Calculated band gaps of crystals of space group R3c that contain oxygen

We begin with a table of 10 crystals of space group R3c that contain oxygen and their band gaps. The values come from calculations with r2SCAN, carried out in GPAW 26.7.0. The crystal structures were relaxed beforehand with PBEsol, a different method from the one used for these values. The mean atomic mass in the table is not a result of the calculations. It follows directly from the formula.

```
crystal  band gap (eV)  mean atomic mass (u)
LiNbO3             3.9                  29.6
LuYO3              4.9                  62.4
NaNbO3             3.1                  32.8
ScAlO3             5.3                  24.0
GaInO3             2.4                  46.5
CdSnO3             1.4                  55.8
ZnSnO3             1.9                  46.4
AlFeO3             1.3                  26.2
AlGaO3             4.7                  28.9
LuGaO3             4.1                  58.5
```

The band gap ranges from 1.3 eV for AlFeO3 to 5.3 eV for ScAlO3. If we compare the band gap with the mean atomic mass, no clear pattern appears in this set of crystals.